The table below lists the net spin moment per atom and degree of spin polarisation near the Fermi level of 10 crystals that contain molybdenum, which I calculated with r2SCAN in Quantum ESPRESSO. Before these calculations I had relaxed all crystal structures with PBEsol.

| crystal | net moment per atom (μB) | degree of spin polarisation (%) |
|---|---|---|
| VMo2S4 (C2/m) | 0.4 | 27.6 |
| FeWMoB2 (Cmmm) | 0.5 | 10.0 |
| CoMo3 (Pm-3n) | 0.6 | 18.0 |
| Ba2ZrMoO6 (Fm-3m) | 0.2 | 99.9 |
| Co3Mo (P6_3/mmc) | 0.4 | 18.8 |
| CoW6Mo (P-6m2) | 0.2 | 25.9 |
| ScMnCoMo (P4mm) | 0.7 | 33.0 |
| FeMo (Cmme) | 1.3 | 0.2 |
| FeMoB2 (Pmc2_1) | 0.6 | 25.2 |
| MoO2 (P4_2/mnm) | 0.7 | 100.0 |

I get the highest degree of spin polarisation near the Fermi level for MoO2, at 100.0 %, and the lowest degree of spin polarisation near the Fermi level for FeMo, at 0.2 %. In this set, knowing the degree of spin polarisation near the Fermi level of a crystal tells me little about its net spin moment per atom. Similar degree of spin polarisation near the Fermi level does not mean similar net spin moment per atom here: Ba2ZrMoO6 (99.9 %, 0.2 μB) and MoO2 (100.0 %, 0.7 μB). The 3 crystals that contain iron have a mean degree of spin polarisation near the Fermi level of 11.8 %, the others one of 46.2 %.